## Results: electron affinity, minimum direct gap and ionisation energy of films with (100) faces that contain germanium

For 9 films with (100) faces that contain germanium, we calculated the electron affinity, minimum direct gap and ionisation energy with PBE in Quantum ESPRESSO, and the results are collected below.

| crystal | crystal structure | film | electron affinity (eV) | minimum direct gap (eV) | ionisation energy (eV) |
|---|---|---|---|---|---|
| Ge3Sn(100) | Pmn2_1 | 4.2 Å, H-capped | 2.9 | 2.69 | 5.364 |
| TiGeO4(100) | Cmmm | 13.0 Å | 6.0 | 1.65 | 7.617 |
| Si2Ge3Sn(100) | Pmn2_1 | 6.2 Å, H-capped | 3.3 | 1.51 | 4.748 |
| SiGe(100) | Pmna | 6.0 Å, H-capped | 3.3 | 1.44 | 4.762 |
| ZrGeO4(100) | Cmmm | 13.2 Å | 6.6 | 1.10 | 7.675 |
| SiGe5(100) | I-4m2 | 8.1 Å, H-capped | 3.5 | 1.03 | 4.524 |
| SiGe2(100) | C2/m | 12.0 Å, H-capped | 3.5 | 1.03 | 4.429 |
| Si2Ge(100) | C2/m | 11.8 Å, H-capped | 3.6 | 1.01 | 4.591 |
| Ge3SnPb2(100) | I-4m2 | 4.5 Å | 4.0 | 0.41 | 4.347 |

Ge3Sn(100) has the largest minimum direct gap in the table, at 2.69 eV, while Ge3SnPb2(100) has the smallest minimum direct gap, at 0.41 eV. The minimum direct gap and the ionisation energy go roughly together in this table, in that a larger minimum direct gap usually comes with a higher ionisation energy. This does not hold for Ge3Sn(100) and ZrGeO4(100). The minimum direct gap of Ge3Sn(100) is larger (2.69 eV against 1.10 eV), but its ionisation energy of 5.364 eV is lower than the 7.675 eV of ZrGeO4(100).